We ran B3PW91 calculations in VASP 6.6.1 for 11 crystals that contain sulfur, and the table gives their minimum direct gaps. The geometries were taken from an earlier relaxation with r2SCAN. Mean atomic masses are listed for reference. They follow from the formula alone.

\begin{tabular}{lrr}
\hline
crystal & minimum direct gap (eV) & mean atomic mass (u) \\
\hline
La4TeSO4 (Cmmm) & 3.81 & 77.93 \\
ZnS (P6\_3mc) & 3.72 & 48.72 \\
Sr2SeS (P4/mmm) & 3.66 & 71.57 \\
Ca2SeS (P4/mmm) & 3.60 & 47.80 \\
Ba2SeS (P4/mmm) & 3.37 & 96.42 \\
Zn6SeS5 (P3m1) & 3.06 & 52.63 \\
Ga2S3 (Imm2) & 3.06 & 47.13 \\
CdS (wurtzite) & 2.51 & 72.23 \\
Cd6SeS5 (P3m1) & 2.06 & 76.14 \\
Mg2Cd2TeS3 (R3m) & 1.52 & 62.15 \\
Zn2Cd2TeS3 (R3m) & 0.86 & 72.42 \\
\hline
\end{tabular}

No crystal here exceeds the minimum direct gap of La4TeSO4, which is 3.81 eV, and none falls below that of Zn2Cd2TeS3, which is 0.86 eV. Sorting the crystals by mean atomic mass leaves the minimum direct gaps without a clear trend. CdS and Zn2Cd2TeS3 have nearly the same mean atomic mass (72.23 u and 72.42 u) but clearly different minimum direct gaps: 2.51 eV and 0.86 eV.